We calculated the elastic constant C13 and elastic constant C12 of 11 crystals of space group I4mm. The method was MACE-MPA-0, and the runs were done in MACE. The mean atomic mass needs no calculation of this kind. You can read it off the formula.

\begin{tabular}{lrrr}
\hline
crystal & C13 (GPa) & C12 (GPa) & mean atomic mass (u) \\
\hline
La3YCl4O4 & 47 & 39.8 & 59 \\
KFe2BiAs & 20 & 40.7 & 87 \\
LiGdAl3 & 45 & 49.7 & 49 \\
SmNiPtSi2 & 96 & 69.6 & 92 \\
CeCo2SiGe & 91 & 70.4 & 72 \\
CoNiCu & 136 & 76.2 & 60 \\
CoPtRuSi6 & 158 & 117.6 & 58 \\
CoNiRuSi6 & 170 & 118.3 & 43 \\
LuNiPtSi2 & 134 & 120.2 & 97 \\
VCoRuSi6 & 129 & 122.9 & 42 \\
CoPdRuSi6 & 155 & 128.3 & 48 \\
\hline
\end{tabular}

Put the elastic constant C13 next to the elastic constant C12. Where the elastic constant C13 is higher, the elastic constant C12 is mostly higher as well. Not every pair follows this. For CoPtRuSi6, the elastic constant C13 is 158 GPa, above the 129 GPa of VCoRuSi6. But the elastic constant C12 of CoPtRuSi6 is 117.6 GPa, which is lower than the 122.9 GPa of VCoRuSi6.

Here is another exception. CoNiRuSi6 has the higher elastic constant C13, 170 GPa against 155 GPa for CoPdRuSi6. Still, its elastic constant C12 is lower: 118.3 GPa against 128.3 GPa. Compare CoNiCu and LuNiPtSi2. Their elastic constant C13 is nearly the same, 136 GPa and 134 GPa. Their elastic constant C12 is clearly different, 76.2 GPa and 120.2 GPa.